The table below lists the bulk modulus, band gap and density of 6 crystals of four elements, all calculated with PBEsol in VASP.

```
crystal            bulk modulus (GPa)  band gap (eV)  density (g/cm³)
NiPdSiGe (P4mm)                161.65          0.000            8.211
CsRbPdCl6 (F-43m)               12.69          1.308            3.557
AlGaBiSb (P3m1)                 46.73          0.000            5.856
Al3SbAs3P (Pm)                  52.14          0.000            4.086
CaCd2C3N6 (C2/m)                88.96          2.628            3.959
YZnAgP2 (P3m1)                  94.69          0.283            5.767
```

There is a tendency, rather than a strict rule, for a larger band gap to accompany a lower density. The trend does not hold for CaCd2C3N6 and CsRbPdCl6. Although the band gap of CaCd2C3N6 is larger (2.628 eV against 1.308 eV), its density of 3.959 g/cm³ is higher than the 3.557 g/cm³ of CsRbPdCl6.

A word of caution: calculations like these cannot establish that every crystal listed can be made, and some exist only on paper.